Entries: 12 point defects in crystals that contain oxygen. Columns: distance to the site's neighbours and change in volume per atom, as calculated with PET-OMat-S in UPET.

| crystal | crystal structure | defect | mean distance to neighbours (Å) | change in volume (%) |
|---|---|---|---|---|
| Zn2GeSnO6 | R3 | Si-doped, cell of 40 atoms | 1.850 | -1.5 |
| YNbO4 | P2/c | Ti-doped, cell of 24 atoms | 2.352 | 0.4 |
| TiGe3O8 | C2/m | 6.25% N | 1.958 | 0.7 |
| MgZnSi2O6 | R3 | 7.14% V | 1.946 | 1.1 |
| ZnBeO2 | Pmn2_1 | 25% Ga, −2% biaxial strain in the (001) plane | 1.961 | 1.5 |
| BaSrZrTiO6 | I-4 | Y-doped, cell of 40 atoms | 2.222 | 1.5 |
| Ba2TiPbO6 | Fm-3m | 16.7% N | 2.119 | 2.1 |
| Al2O3 | R-3c | In-doped, cell of 40 atoms | 2.132 | 3.1 |
| BaReO3 | cubic perovskite | 14.3% Bi | 2.271 | 4.6 |
| Mg2BiAsO6 | Cmcm | 8.33% P | 2.205 | 7.9 |
| MgO | rock salt | As-doped, cell of 32 atoms | 2.381 | 8.9 |
| BaSnO3 | cubic perovskite | 16.7% S | 2.494 | 12.5 |

The distance to the site's neighbours is largest for BaSnO3 with 16.7% S and smallest for Si-doped Zn2GeSnO6, at 2.494 Å and 1.850 Å. The change in volume per atom and the distance to the site's neighbours tend to rise together, with some exceptions. The comparison between Ba2TiPbO6 with 16.7% N and Ti-doped YNbO4 breaks the pattern. The change in volume per atom is 2.1 % for Ba2TiPbO6 with 16.7% N and 0.4 % for Ti-doped YNbO4, but the distance to the site's neighbours of Ba2TiPbO6 with 16.7% N, 2.119 Å, is smaller than the 2.352 Å found for Ti-doped YNbO4.